Exercise: minimum direct gaps across crystals that contain titanium

Using VASP 6.6.1 with LDA, minimum direct gaps were computed for 6 crystals that contain titanium, and these values make up the table below. Structural relaxation was not part of these runs: it had been done before with r2SCAN. Mean atomic masses need no calculation of this kind, since they follow from the formula.

```
crystal     structure  mean atomic mass (u)  minimum direct gap (eV)
HfTiPb2O6       Fm-3m                    74                      2.4
ZrTi2Pb3O9       Cmmm                    64                      2.0
Ba3ZrTi2O9       Amm2                    50                      2.2
SrTi2PbO6        Pmm2                    49                      2.2
Zr2HfTiO8          Cm                    45                      3.0
ZrTiO4           Pmma                    34                      2.1
```

No clear connection between minimum direct gap and mean atomic mass can be read from these values.